Calculated estimated Vickers hardness, longitudinal speed of sound and bulk modulus for crystals that contain indium

We calculated the estimated Vickers hardness, longitudinal speed of sound and bulk modulus of 10 crystals that contain indium with PBEsol, using the unnamed code, and list them in the table.

```
crystal            estimated Vickers hardness (GPa)  longitudinal speed of sound (km/s)  bulk modulus (GPa)
Ga3In2As2P3 (R3m)                               5.7                               4.958               69.12
In4SbAsP2 (I-42m)                               4.0                               4.173               56.41
Ga2In5Sb7 (R3m)                                 3.4                               3.627               44.65
In6As5N (P31m)                                  4.1                               4.134               63.47
AlGaIn2AsP3 (Cm)                                5.7                               5.283               72.24
Ga3In3Sb5As (Cm)                                3.8                               3.817               48.45
In3Sb2P (P3m1)                                  3.3                               3.773               48.11
Ga5In3Sb8 (I-4m2)                               3.6                               3.761               47.31
GaIn2As2P (I-4m2)                               4.9                               4.495               62.68
Ga3InN4 (Cm)                                   13.1                               6.697              170.57
```

On the whole, the bulk modulus is higher where the longitudinal speed of sound is higher, although the rule is not strict. One exception is In4SbAsP2, which has a higher longitudinal speed of sound than In6As5N (4.173 km/s against 4.134 km/s) but a lower bulk modulus (56.41 GPa against 63.47 GPa). Of the crystals in the table, Ga3InN4 has the highest bulk modulus, at 170.57 GPa, while Ga2In5Sb7 has the lowest, at 44.65 GPa.

It should be kept in mind that such calculations do not establish that all of these crystals can be prepared, since some of them exist only on paper.